**How crystals with the cubic perovskite structure that contain oxygen compare: refractive index at 589 nm, onset of strong absorption and band gap**

Below are calculated refractive index at 589 nm, onset of strong absorption and band gap for 10 crystals with the cubic perovskite structure that contain oxygen. The calculations used r2SCAN and ran in VASP.

| crystal | refractive index at 589 nm | onset of absorption above 10 per μm (eV) | band gap (eV) |
|---|---|---|---|
| GdGaO3 | 2.2 | 4.62 | 2.832 |
| ZrGeO3 | 3.3 | 2.75 | 1.656 |
| PbZrO3 | 2.6 | 3.60 | 2.818 |
| LaGaO3 | 2.2 | 4.70 | 3.874 |
| LaInO3 | 2.3 | 3.74 | 2.419 |
| PbTiO3 | 3.0 | 3.06 | 1.937 |
| LaAlO3 | 2.1 | 5.19 | 4.018 |
| HfGeO3 | 3.1 | 2.82 | 1.781 |
| GeSiO3 | 2.6 | 3.79 | 2.828 |
| TiGeO3 | 3.2 | 3.18 | 2.375 |

In most cases, the crystal with the higher onset of strong absorption also has the larger band gap. Not every crystal fits. LaInO3 has a higher onset of strong absorption than PbZrO3, 3.74 eV against 3.60 eV. Yet its band gap is smaller, 2.419 eV against 2.818 eV. The band gap ranges from 1.656 eV for ZrGeO3 up to 4.018 eV for LaAlO3.